Calculations with r2SCAN in the unnamed code provided the distance to the site's neighbours, change in volume per atom and maximum gap near the Fermi level of 12 gallium-doped crystals, which are listed in the table below.

| crystal | crystal structure | defect | mean distance to neighbours (Å) | change in volume (%) | max. gap near the Fermi level (eV) |
|---|---|---|---|---|---|
| Zn3P2 | P4_2/nmc | Ga-doped, cell of 40 atoms | 2.43 | 0.33 | 0.3 |
| AgInTe2 | P-4m2 | Ga-doped, cell of 32 atoms | 2.67 | −1.26 | 0.2 |
| Zn3AlInO6 | R3m | Ga-doped, cell of 44 atoms | 1.89 | 0.59 | 1.8 |
| ZnGeP2 | I-42d | Ga-doped, cell of 40 atoms | 2.37 | 0.26 | 1.4 |
| MgSiP2 | I-42d | Ga-doped, cell of 64 atoms | 2.35 | 0.39 | 1.6 |
| Zn3Cd2Se4S | R3m | Ga-doped, cell of 40 atoms | 2.43 | −0.23 | 1.0 |
| Zn3Al2SnO8 | Cm | Ga-doped, cell of 28 atoms | 1.93 | 1.15 | 2.2 |
| MgZnO2 | Cmmm | Ga-doped, +1.6% biaxial strain in the (001) plane, cell of 32 atoms | 1.89 | 0.46 | 2.3 |
| MgZn4O5 | R3m | Ga-doped, cell of 30 atoms | 1.88 | 0.79 | 1.1 |
| Mg3ZnO4 | Pm-3m | Ga-doped, cell of 32 atoms | 2.13 | 2.02 | 2.5 |
| ZnCN2 | I-42d | Ga-doped, cell of 48 atoms | 2.08 | −0.54 | 2.2 |
| Mg2Cd2Te3Se | C2 | Ga-doped, cell of 32 atoms | 2.77 | −0.08 | 1.4 |

Crystals with a larger change in volume per atom tend to have a smaller distance to the site's neighbours. One counterexample is Ga-doped Zn3P2, whose change in volume per atom of 0.33 % is larger than that of Ga-doped ZnCN2 (−0.54 %). Its distance to the site's neighbours of 2.43 Å is nevertheless larger than the 2.08 Å found for Ga-doped ZnCN2. With 2.77 Å, the distance to the site's neighbours of Ga-doped Mg2Cd2Te3Se is the largest in the table. That of Ga-doped MgZn4O5, 1.88 Å, is the smallest. Averaged over the 5 crystals that contain oxygen, the distance to the site's neighbours is 1.94 Å. For the remaining crystals the mean is 2.44 Å.